Crystals that contain iodine: band gaps

The numbers below are calculated, not measured. They give band gaps for 11 crystals that contain iodine, from r2SCAN+rVV10 runs in the unnamed code. The mean atomic mass only depends on the formula. It isn't one of the calculated values.

| crystal | band gap (eV) | mean atomic mass (u) |
|---|---|---|
| PbI2 (P6_3mc) | 2.60 | 153.7 |
| CsPbI3 (cubic perovskite) | 1.58 | 144.2 |
| HfI4 (C2/c) | 2.31 | 137.2 |
| CsSnI3 (P4/mbm) | 0.46 | 126.5 |
| GaI3 (P2_1/c) | 2.46 | 112.6 |
| SiI4 (Pa-3) | 3.05 | 107.1 |
| CuI (Cmcm) | 1.31 | 95.2 |
| BeI2 (CdI2 type) | 2.80 | 87.6 |
| BeI2 (Ibam) | 4.23 | 87.6 |
| KI (CsCl type) | 4.07 | 83.0 |
| KI (zinc blende) | 4.37 | 83.0 |

Band gap and mean atomic mass tend to go opposite ways. Where the band gap is larger, the mean atomic mass is usually lower. CuI and PbI2 are a counterexample. With 2.60 eV against 1.31 eV, PbI2 has the larger band gap. But its mean atomic mass is higher: 153.7 u, against 95.2 u for CuI. CsSnI3 has the smallest band gap here, 0.46 eV. At the other end is KI (zinc blende), with 4.37 eV.